The table below lists the gap between filled and empty levels, change in volume per atom and distance to the site's neighbours of 14 germanium-doped crystals. All values were calculated with r2SCAN+rVV10 in the unnamed code.

| crystal | crystal structure | defect | gap between filled and empty levels (eV) | change in volume (%) | mean distance to neighbours (Å) |
|---|---|---|---|---|---|
| Mg3BN3 | P6_3/mmc | Ge-doped, cell of 56 atoms | 0.561 | 1.56 | 1.7593 |
| Ga3In4AsP6 | Cm | Ge-doped, cell of 28 atoms | 0.000 | 0.83 | 2.5115 |
| ZrS2 | CdI2 type | Ge-doped, cell of 27 atoms | 0.000 | -0.32 | 2.8224 |
| BeS | zinc blende | Ge-doped, cell of 54 atoms | 0.000 | 0.95 | 2.2656 |
| ScNbO4 | P2/c | Ge-doped, cell of 48 atoms | 0.072 | -0.98 | 1.9076 |
| Al3As2P | P3m1 | Ge-doped, cell of 24 atoms | 0.000 | 1.35 | 2.4526 |
| ZnGaNO | Pca2_1 | Ge-doped, cell of 32 atoms | 0.000 | 0.85 | 1.8564 |
| SrTiO3 | I4/mcm | Ge-doped, cell of 40 atoms | 2.373 | -0.97 | 1.9049 |
| Cu2ZnSnS4 | I-42m | Ge-doped, cell of 32 atoms | 0.092 | 2.24 | 2.5709 |
| Sn3F8 | P2_1/c | Ge-doped, cell of 44 atoms | 3.837 | -1.41 | 1.8094 |
| PbO2 | Pa-3 | Ge-doped, cell of 48 atoms | 0.000 | -2.50 | 1.9365 |
| MgCu2SiS4 | Pmn2_1 | Ge-doped, cell of 32 atoms | 1.777 | 0.85 | 2.2327 |
| WTe2 | P6_3/mmc | Ge-doped, cell of 24 atoms | 0.522 | -0.13 | 2.4925 |
| HgTe | zinc blende | Ge-doped, cell of 32 atoms | 0.302 | 0.56 | 2.8655 |

It is natural to ask whether the change in volume per atom and the distance to the site's neighbours are linked. For the crystals in this table, there is no clear sign that they are.